**Band gaps of crystals of three elements**

We calculated the band gaps of 15 crystals of three elements with PBE+D4, using the unnamed plane-wave code, and list them in the table. Unlike the other columns, the mean atomic mass is not calculated but taken from the chemical formula.

| crystal | band gap (eV) | mean atomic mass (u) |
|---|---|---|
| CsPbI3 (cubic perovskite) | 1.34 | 144 |
| CsPbBr3 (cubic perovskite) | 1.64 | 116 |
| Ge2Sb2Te5 (P-3m1) | 0.01 | 114 |
| TlCdF3 (cubic perovskite) | 3.84 | 75 |
| ZnSnP2 (I-42d) | 0.86 | 62 |
| BaZrO3 (cubic perovskite) | 3.21 | 55 |
| SrSnO3 (I4/mcm) | 1.77 | 51 |
| HfSiO4 (I4_1/amd) | 5.39 | 45 |
| RbZnF3 (cubic perovskite) | 3.75 | 42 |
| RbCaF3 (cubic perovskite) | 6.48 | 37 |
| CdAl2O4 (spinel) | 2.81 | 33 |
| ZrSiO4 (I4_1/amd) | 4.69 | 31 |
| LiGaO2 (R-3m) | 3.97 | 27 |
| ZnAl2O4 (spinel) | 4.02 | 26 |
| LiAlO2 (R-3m) | 6.43 | 16 |

The largest band gap belongs to RbCaF3 (6.48 eV) and the smallest to Ge2Sb2Te5 (0.01 eV). Crystals with a larger band gap tend to have a lower mean atomic mass. Not every pair fits, however. Compared with ZnAl2O4, RbCaF3 has the larger band gap, 6.48 eV against 4.02 eV, and still its mean atomic mass of 37 u is higher than the 26 u of ZnAl2O4.